### Density of states near the Fermi level and surface energy for a set of films with (111) faces

PBEsol calculations in VASP 6.6.1 give the density of states near the Fermi level and surface energy of the 6 films with (111) faces listed here.

| crystal | crystal structure | film | DOS within 0.2 eV of the Fermi level (states/eV per atom) | surface energy (J/m²) |
|---|---|---|---|---|
| Ag(111) | fcc | 18.7 Å | 0.3 | 1.0 |
| Au(111) | bcc | 7.5 Å | 0.3 | 1.3 |
| TiPt3(111) | Cu3Au type | 6.8 Å | 0.7 | 2.1 |
| CdPt3(111) | Cu3Au type | 4.6 Å | 1.2 | 1.5 |
| La3Mg(111) | Cu3Au type | 8.7 Å | 1.3 | 0.8 |
| Sc3In(111) | Cu3Au type | 5.2 Å | 1.7 | 1.3 |

Of all entries, TiPt3(111) has the highest surface energy (2.1 J/m²) and La3Mg(111) the lowest (0.8 J/m²). Across this table, surface energy and density of states near the Fermi level are not clearly related.